Calculations with PET-OMat-S in UPET were carried out for 10 crystals that contain boron. The resulting volume per atom and density are summarized in the table.

| crystal | structure | volume per atom (Å³) | density (g/cm³) |
|---|---|---|---|
| Co2NiB | Pnma | 9.356 | 8.31 |
| V2B3 | Cmcm | 8.350 | 5.34 |
| GaInB2N4 | I-4 | 9.146 | 5.95 |
| TlBS3 | P2_1/c | 23.180 | 4.46 |
| Sc2InBN4 | P2/m | 13.267 | 4.25 |
| Al2GaIn4B3Sb10 | C2 | 28.390 | 5.36 |
| B3As3N8 | Pm | 10.045 | 4.36 |
| Mg3BN3 | P4/mmm | 10.910 | 2.73 |
| V6BC3 | Amm2 | 9.323 | 6.28 |
| AlGaB3N5 | R3m | 7.976 | 4.15 |

Values of the density range from 2.73 g/cm³ for Mg3BN3 to 8.31 g/cm³ for Co2NiB. A clear correlation between volume per atom and density is not found in the present data. Density is obtained as the ratio of the mean atomic mass to the volume per atom. For masses in u and volumes in Å³, a factor of 1.6605 converts the result to g/cm³. For the remaining crystals the mean density is 5.95 g/cm³, whereas for the 5 crystals that contain nitrogen it is 4.29 g/cm³. The synthesizability of these crystals is not addressed by calculations of this kind, and some are known only on paper.